## Degree of spin polarisation near the Fermi level and Fermi velocity of crystals of two elements

The table lists the degree of spin polarisation near the Fermi level and Fermi velocity of 14 crystals of two elements, as calculated with PBEsol in Quantum ESPRESSO.

| crystal | degree of spin polarisation (%) | mean Fermi velocity (×10⁵ m/s) |
|---|---|---|
| VSe (rock salt) | 82.98 | 2.06 |
| GaFe3 (I4/mmm) | 36.00 | 1.92 |
| VMn (WC type) | 6.40 | 2.70 |
| ZnCo (WC type) | 64.72 | 2.72 |
| CoNi (R-3m) | 71.58 | 3.52 |
| CoRh (C2/m) | 2.40 | 2.71 |
| Ni2Pt (Immm) | 71.43 | 2.78 |
| MnGa (P4/mmm) | 27.13 | 5.19 |
| CrTe (rock salt) | 75.03 | 6.86 |
| Fe2Pd (Immm) | 66.60 | 3.46 |
| Co2Ni (I4/mmm) | 72.85 | 3.13 |
| CoNi2 (P-3m1) | 73.60 | 3.15 |
| Fe3N (P-6m2) | 37.00 | 2.15 |
| CoF3 (ReO3 type) | 70.36 | 2.14 |

The Fermi velocity of CrTe, 6.86 ×10⁵ m/s, is the highest value in the table. At the other end, 1.92 ×10⁵ m/s is obtained for GaFe3. Between Fermi velocity and degree of spin polarisation near the Fermi level, no clear connection can be made out for these crystals.